Crystals of space group Im-3m, mean nearest-neighbour distance, density and formation energy

The 9 crystals of space group Im-3m in the table are listed with their mean nearest-neighbour distance, density and formation energy. These were obtained from calculations with r2SCAN in VASP 6.6.1. The column of mean atomic mass is derived from the formula and is not a result of the calculations.

\begin{tabular}{lrrrr}
\hline
crystal & mean atomic mass (u) & mean nearest-neighbour distance (Å) & density (g/cm³) & formation energy (eV/atom) \\
\hline
V3Sb7 & 100.5 & 2.784 & 7.66 & 0.022 \\
Pd3Sn7 & 115.0 & 2.828 & 8.41 & -0.192 \\
Ca3Ag8 & 89.4 & 2.877 & 6.70 & -0.213 \\
Al7Pd3 & 50.8 & 2.554 & 5.09 & -0.559 \\
Ta3NbRh12 & 116.9 & 2.736 & 13.41 & -0.624 \\
Zr4Ni7Ge6 & 71.3 & 2.529 & 8.18 & -0.640 \\
Ti3AlRu4 & 71.9 & 2.637 & 8.45 & -0.872 \\
Al4RhIr3 & 98.4 & 2.590 & 12.22 & -1.094 \\
LaAl4Bi3O12 & 53.3 & 2.038 & 8.30 & -2.609 \\
\hline
\end{tabular}

The formation energy and the mean nearest-neighbour distance tend to rise together. An exception: V3Sb7, with a higher formation energy than Ca3Ag8 (0.022 eV/atom against -0.213 eV/atom), has a mean nearest-neighbour distance of 2.784 Å, which is smaller than the 2.877 Å of Ca3Ag8. In the table, V3Sb7 has the highest formation energy, at 0.022 eV/atom, and LaAl4Bi3O12 has the lowest formation energy, at -2.609 eV/atom. Of the crystals in the table, 4 contain aluminium. Their mean formation energy is -1.284 eV/atom, against -0.329 eV/atom for the remaining ones.